The table below lists 15 crystals that contain ruthenium together with their Poisson's ratio, density of states near the Fermi level and formation energy, all of which were calculated with HSE06 in the unnamed plane-wave code.

| crystal | structure | Poisson's ratio | DOS within 0.2 eV of the Fermi level (states/eV per atom) | formation energy (eV/atom) |
|---|---|---|---|---|
| Al4Co2RhRu | I4/mmm | 0.2245 | 0.16 | -0.8066 |
| Al3Rh2Ru | P4/mmm | 0.2555 | 0.18 | -1.2384 |
| Al4Co2AgRu | I4/mmm | 0.2504 | 0.18 | -0.4226 |
| Al3Ni2Ru | P4/mmm | 0.2522 | 0.23 | -0.8042 |
| Al2Ru | Cmcm | 0.2704 | 0.24 | -0.7876 |
| RuMoGe | P-6m2 | 0.3296 | 0.25 | -0.1940 |
| TaRuGe | P-6m2 | 0.3199 | 0.36 | -0.4891 |
| NbRuGe | P-6m2 | 0.3148 | 0.36 | -0.5273 |
| Al2Ru3Mo3 | R32 | 0.3248 | 0.45 | -0.2489 |
| VRuGe | P-6m2 | 0.3598 | 0.46 | -0.3135 |
| Ta2AlRu3 | P4/mmm | 0.3150 | 0.52 | -0.7513 |
| Nb2Ru | I4/mmm | 0.3642 | 0.56 | -0.3154 |
| NbRuMo2 | F-43m | 0.3165 | 0.71 | -0.0704 |
| NbRuMo2 | P4/mmm | 0.3366 | 0.82 | 0.0471 |
| VRu3 | Cu3Au type | 0.2793 | 0.85 | -0.0968 |

The Poisson's ratio ranges from 0.2245 for Al4Co2RhRu up to 0.3642 for Nb2Ru, so these two crystals mark the lowest and the highest Poisson's ratio in the table. The table suggests that the density of states near the Fermi level follows the Poisson's ratio in the same direction, so that a higher Poisson's ratio generally goes along with a higher density of states near the Fermi level.

A counterexample is provided by RuMoGe, whose Poisson's ratio of 0.3296 is higher than the 0.2793 of VRu3, while its density of states near the Fermi level (0.25 states/eV per atom) is nevertheless lower than the 0.85 states/eV per atom of VRu3. NbRuGe and NbRuMo2 (F-43m) have nearly the same Poisson's ratio, 0.3148 and 0.3165, yet their density of states near the Fermi level differs clearly, at 0.36 states/eV per atom and 0.71 states/eV per atom respectively. The sequence VRuGe 0.3598, NbRuGe 0.3148, TaRuGe 0.3199 replaces a single element by the next one down its group, but the Poisson's ratio does not change in one direction all the way. Averaged over the 7 crystals that contain aluminium, the Poisson's ratio comes to 0.2704. The remaining crystals give a mean of 0.3276.